Consider 6 crystals of space group I4mm that contain cobalt. For each of them, formation energy, Poisson's ratio, bulk modulus and lattice parameter a were calculated with SevenNet-0, using SevenNet, and the results are collected in the table.

<table>
<tr><th>crystal</th><th>formation energy (eV/atom)</th><th>Poisson's ratio</th><th>bulk modulus (GPa)</th><th>a (Å)</th></tr>
<tr><td>Ti4V4Mn4FeCo3</td><td>-0.345</td><td>0.4148</td><td>229.6</td><td>5.8328</td></tr>
<tr><td>Ti4V4Mn4Fe3Co</td><td>-0.340</td><td>0.4519</td><td>201.1</td><td>5.8228</td></tr>
<tr><td>Al6Co2Pt2RhRu</td><td>-0.883</td><td>0.3955</td><td>189.4</td><td>4.2171</td></tr>
<tr><td>CoNiRuSi6</td><td>-0.433</td><td>0.4570</td><td>154.8</td><td>3.8400</td></tr>
<tr><td>Co2Ni2RuSi10</td><td>-0.435</td><td>0.4465</td><td>151.7</td><td>3.8112</td></tr>
<tr><td>BaCo2AsP</td><td>-0.779</td><td>0.3367</td><td>75.4</td><td>3.8702</td></tr>
</table>

The Poisson's ratio ranges from 0.3367 for BaCo2AsP up to 0.4570 for CoNiRuSi6. As a rule, though not without exceptions, a higher formation energy goes together with a higher Poisson's ratio in this table. Compare Ti4V4Mn4FeCo3 with CoNiRuSi6. With -0.345 eV/atom against -0.433 eV/atom, Ti4V4Mn4FeCo3 has the higher formation energy, and still its Poisson's ratio is lower: 0.4148 against 0.4570.